**Calculated elastic constant C11, mean nearest-neighbour distance and elastic constant C12 for crystals that contain silver**

The table below lists the elastic constant C11, mean nearest-neighbour distance and elastic constant C12 of 14 crystals that contain silver, calculated with LDA in VASP.

| crystal | C11 (GPa) | mean nearest-neighbour distance (Å) | C12 (GPa) |
|---|---|---|---|
| AgSn2 (fluorite) | 95 | 2.87 | 63 |
| Ag2Te (antifluorite) | 69 | 2.82 | 76 |
| AlAg3 (Fm-3m) | 131 | 2.74 | 134 |
| AgAuPd2 (Heusler) | 191 | 2.71 | 188 |
| Li3Ag (Fm-3m) | 34 | 2.70 | 32 |
| Al5AgWMo (P4/mmm) | 257 | 2.70 | 165 |
| LiAlAg2 (Heusler) | 120 | 2.67 | 85 |
| NiAg (WC type) | 279 | 2.64 | 157 |
| GaAgTe2 (I-42d) | 73 | 2.64 | 47 |
| YAg3C (Pm-3m) | 171 | 2.35 | 110 |
| Ag2S (Pn-3m) | 61 | 2.28 | 63 |
| InAgO (P4/mmm) | 91 | 2.25 | 86 |
| TaAgO3 (cubic perovskite) | 492 | 2.13 | 111 |
| AgNO3 (R-3c) | 100 | 1.48 | 71 |

In most cases, the crystals with the higher elastic constant C12 also showed the higher elastic constant C11. An exception to this was found in AgAuPd2 compared with TaAgO3: 188 GPa against 111 GPa for the elastic constant C12, which is higher for AgAuPd2, but 191 GPa against 492 GPa for the elastic constant C11, which is lower for AgAuPd2. The trend also failed for Ag2Te and AgSn2. Although Ag2Te had a higher elastic constant C12 than AgSn2 (76 GPa vs. 63 GPa), the elastic constant C11 of Ag2Te (69 GPa) was lower than that of AgSn2 (95 GPa). The highest elastic constant C12 in the table was found for AgAuPd2, at 188 GPa. The lowest elastic constant C12 was that of Li3Ag, at 32 GPa. The elastic constant C12 hardly separated YAg3C (110 GPa) from TaAgO3 (111 GPa). The elastic constant C11 did: 171 GPa for YAg3C, 492 GPa for TaAgO3.